For 9 crystals of space group P4/mmm that contain oxygen, the elastic constant C11, effective hole mass and Debye temperature given in the table were obtained from r2SCAN calculations performed with VASP 6.6.1. The mean atomic mass requires no calculation, as it is fixed by the chemical formula.

```
crystal    C11 (GPa)  hole mass (mₑ)  elastic Debye temperature (K)  mean atomic mass (u)
TaPbNO2       416.01            0.34                         463.40                  86.8
LuBi2ClO4     190.57            0.90                         293.39                  86.5
YBi2ClO4      180.00            0.96                         302.82                  75.8
BaTaNO2       380.38            0.31                         543.06                  72.9
TaAlPb2O6     377.16            0.51                         498.54                  71.8
ZrTiPb2O6     309.12            0.47                         477.69                  64.9
CaTaNO2       459.04            0.31                         608.30                  53.4
Ba2ZrTiO6     321.38            1.35                         580.73                  51.0
SrCaO2        192.13            0.90                         531.21                  39.9
```

The mean atomic mass tends to decrease as the Debye temperature increases, so that crystals whose Debye temperature is higher mostly show a lower mean atomic mass. For BaTaNO2 and ZrTiPb2O6 the tendency does not hold. With 543.06 K, the Debye temperature of BaTaNO2 is higher than the 477.69 K of ZrTiPb2O6, yet its mean atomic mass, 72.9 u, is higher than 64.9 u. Another case of this kind is CaTaNO2, whose Debye temperature of 608.30 K exceeds the 531.21 K of SrCaO2, yet whose mean atomic mass of 53.4 u is higher than the corresponding 39.9 u.